Calculations with PBEsol in GPAW gave the densities of states near the Fermi level of 10 crystals of space group Pmn2_1. These values are collected in the table. Before these calculations, the structures had been relaxed with PBE. Unlike the other columns, the mean atomic mass is fixed by the formula. It was not calculated.

```
crystal   DOS within 0.2 eV of the Fermi level (states/eV per atom)  mean atomic mass (u)
ZnAuGe2                                                        0.40                101.90
ZrTiSi2                                                        0.31                 48.82
TaIrSi2                                                        0.40                107.33
WBiAs                                                          0.55                155.91
CoNiGe2                                                        0.40                 65.72
PdPtSi2                                                        0.24                 89.42
AlPtIrAs                                                       0.25                122.30
AlNiPtAs                                                       0.32                 88.92
TiNiSi2                                                        0.38                 40.68
TiAlPdAs                                                       0.64                 64.05
```

Here the density of states near the Fermi level does not follow the mean atomic mass in any clear pattern. Split the table in two. The 3 crystals that contain platinum average 0.27 states/eV per atom in density of states near the Fermi level. The others average 0.44 states/eV per atom.

These calculations do not tell whether each crystal can be made. Some of them are only hypothetical.